For 12 crystals that contain magnesium, the table gives minimum optical phonon frequency, elastic constant C33 and density as calculated with PET-OMAD-S in UPET 0.3.1.

```
crystal,min. optical phonon at Γ (cm⁻¹),C33 (GPa),density (g/cm³)
CaMgW2Se8 (I-4),16.65,28.7,5.7
CaMgW2S8 (I-4),37.65,40.5,4.3
Mg2AlCuSe4 (I-42m),64.85,74.8,4.0
MgCd2TeS2 (P3m1),34.03,79.2,4.5
MgPdF6 (R-3),129.99,87.9,4.1
Lu2Mg9Sc (P-3m1),40.88,99.7,3.6
Mg2ZnAsP (P3m1),111.97,101.3,3.9
Mg3Zn4Se5S2 (R3m),27.03,104.0,4.1
MgTiS3 (R-3),98.74,113.5,3.0
CaMgW2O8 (I-4),72.60,135.7,6.6
Lu2MgC2 (P-3m1),135.84,169.2,9.0
MgB2 (P6/mmm),325.23,305.4,2.7
```

The elastic constant C33 and the minimum optical phonon frequency tend to rise together: a crystal whose elastic constant C33 is higher usually has a higher minimum optical phonon frequency. Compare Mg3Zn4Se5S2 with Mg2AlCuSe4: Mg3Zn4Se5S2 has the higher elastic constant C33, 104.0 GPa against 74.8 GPa, and still its minimum optical phonon frequency (27.03 cm⁻¹) is lower than that of Mg2AlCuSe4 (64.85 cm⁻¹). In CaMgW2O8 versus MgPdF6 the tendency breaks down too. Although CaMgW2O8 has the higher elastic constant C33, at 135.7 GPa against 87.9 GPa, the minimum optical phonon frequency of CaMgW2O8 (72.60 cm⁻¹) is lower than that of MgPdF6 (129.99 cm⁻¹).